## Volume per atom, maximum atomic spin moment and formation energy of crystals of space group C2/c

This page collects 8 crystals of space group C2/c together with their volume per atom, maximum atomic spin moment and formation energy, which we calculated with PBE+U using VASP.

```
crystal     volume per atom (Å³)  max. spin moment of an atom (μB)  formation energy (eV/atom)
Al2CdCo2O7                 13.05                              3.02                      −2.155
NaNi2AgF7                  12.79                              1.84                      −2.217
SrFeGe2O6                  13.34                              3.76                      −2.336
Sr2MnO3                    16.19                              4.40                      −2.669
Ta2VZn2O8                  11.89                              2.66                      −2.696
VCoF5                      13.27                              2.81                      −2.816
BaInCoF7                   14.82                              2.78                      −3.099
LiV2F7                     12.10                              1.91                      −3.222
```

Of all the crystals in the table, Sr2MnO3 has the largest maximum atomic spin moment at 4.40 μB, while NaNi2AgF7 has the smallest at 1.84 μB. As a rule of thumb for this table, a larger volume per atom goes along with a larger maximum atomic spin moment, though not in every case.

NaNi2AgF7 and Ta2VZn2O8 break the pattern: NaNi2AgF7 has the larger volume per atom of the two (12.79 Å³ versus 11.89 Å³), and still its maximum atomic spin moment (1.84 μB) is smaller than that of Ta2VZn2O8 (2.66 μB). Likewise, BaInCoF7 has a larger volume per atom than Al2CdCo2O7, with 14.82 Å³ against 13.05 Å³, and still its maximum atomic spin moment of 2.78 μB is smaller than the 3.02 μB found for Al2CdCo2O7. If we separate out the 4 crystals that contain oxygen, their mean maximum atomic spin moment is 3.46 μB, against 2.33 μB for the remainder of the table.